Calculations with LDA in CP2K 2026.2 were carried out for 8 crystals that contain nickel. The table gives the resulting density and mean nearest-neighbour distance. The column for mean atomic mass is computed from the formula of each crystal and is independent of the method used.

| crystal | density (g/cm³) | mean atomic mass (u) | mean nearest-neighbour distance (Å) |
|---|---|---|---|
| NiTe2 (Pa-3) | 8.31 | 104.6 | 2.5964 |
| ScNiSb (half-Heusler) | 7.04 | 75.1 | 2.5846 |
| Ni2CuSn (F-43m) | 9.95 | 74.9 | 2.5326 |
| ZrNiGe (half-Heusler) | 7.73 | 74.2 | 2.4950 |
| Ni3Pb2Se2 (R-3m) | 10.22 | 106.9 | 2.4175 |
| YNi2Si2 (I4/mmm) | 6.19 | 52.5 | 2.4012 |
| TiNiSi4 (R-3m) | 4.31 | 36.5 | 2.3309 |
| NiPS3 (C2/m) | 3.64 | 37.2 | 2.0977 |

The largest mean nearest-neighbour distance in the table belongs to NiTe2 (2.5964 Å), the smallest to NiPS3 (2.0977 Å). In general, the mean nearest-neighbour distance is larger where the mean atomic mass is higher, with some exceptions. Not every pair follows the trend, however. Ni3Pb2Se2 has a higher mean atomic mass than ScNiSb, with 106.9 u compared with 75.1 u, but its mean nearest-neighbour distance of 2.4175 Å is smaller than the 2.5846 Å of ScNiSb.